The table below holds the density and volume per atom of 13 crystals of space group I4/mmm. All values were calculated with MS2 in VASP.

| crystal | density (g/cm³) | volume per atom (Å³) |
|---|---|---|
| CrN | 6.2 | 8.906 |
| Al2CoCu | 6.1 | 11.957 |
| CaLi2 | 1.1 | 27.261 |
| NbAl3 | 4.6 | 15.779 |
| MgZn2O3 | 5.9 | 9.602 |
| As2SeO2 | 6.2 | 13.970 |
| Bi2SeO2 | 9.6 | 18.333 |
| HfCo2Si2 | 9.1 | 12.903 |
| Ta2O5 | 5.6 | 18.829 |
| CaAl2 | 2.3 | 22.172 |
| P2SeO2 | 4.6 | 12.384 |
| Sb2SeO2 | 7.1 | 16.483 |
| SrPd2Ge2 | 7.5 | 19.690 |

In the table, the largest volume per atom belongs to CaLi2 (27.261 Å³) and the smallest volume per atom to CrN (8.906 Å³). No clear relation between density and volume per atom emerges from the table. The relation used here is density = 1.6605 × mean atomic mass / volume per atom, with mass in u, volume in Å³ and density in g/cm³. The volume per atom increases at each step of the series P2SeO2 12.384 Å³, As2SeO2 13.970 Å³, Sb2SeO2 16.483 Å³, Bi2SeO2 18.333 Å³, where a single element moves down its group.